Selected point defects in crystals that contain oxygen and their calculated gap between filled and empty levels and maximum atomic spin moment

This table gives calculated values of the gap between filled and empty levels and maximum atomic spin moment for 8 point defects in crystals that contain oxygen. The calculations used TASK and were carried out in VASP. Prior to these calculations, the structures were relaxed with r2SCAN.

```
crystal   crystal structure                      defect  gap between filled and empty levels (eV)  max. spin moment of an atom (μB)
SiO2               P4_12_12  Pd-doped, cell of 24 atoms                                       0.3                              0.80
Cu2O                  Pn-3m  Ru-doped, cell of 24 atoms                                       0.3                              2.00
WO3                  P6/mmm                    16.7% Pt                                       0.0                              0.61
TiO2                 rutile                    12.5% Br                                       0.1                              0.48
MgMoO4                 C2/m  In-doped, cell of 24 atoms                                       0.0                              0.39
NbAlO4                 C2/m  Hf-doped, cell of 36 atoms                                       0.8                              0.65
CaWO4                I4_1/a  Ti-doped, cell of 24 atoms                                       0.4                              0.66
Sr3AlO4F             I4/mcm  La-doped, cell of 36 atoms                                       0.0                              0.46
```

A larger maximum atomic spin moment is, for the most part, accompanied by a larger gap between filled and empty levels. Ru-doped Cu2O and Hf-doped NbAlO4 do not follow the tendency. The maximum atomic spin moment is 2.00 μB for Ru-doped Cu2O and 0.65 μB for Hf-doped NbAlO4, so larger for Ru-doped Cu2O, while the gap between filled and empty levels of Ru-doped Cu2O (0.3 eV) is smaller than that of Hf-doped NbAlO4 (0.8 eV). For Hf-doped NbAlO4 the maximum atomic spin moment is 0.65 μB and for Ti-doped CaWO4 it is 0.66 μB, almost the same value, while the gap between filled and empty levels amounts to 0.8 eV for the former and 0.4 eV for the latter.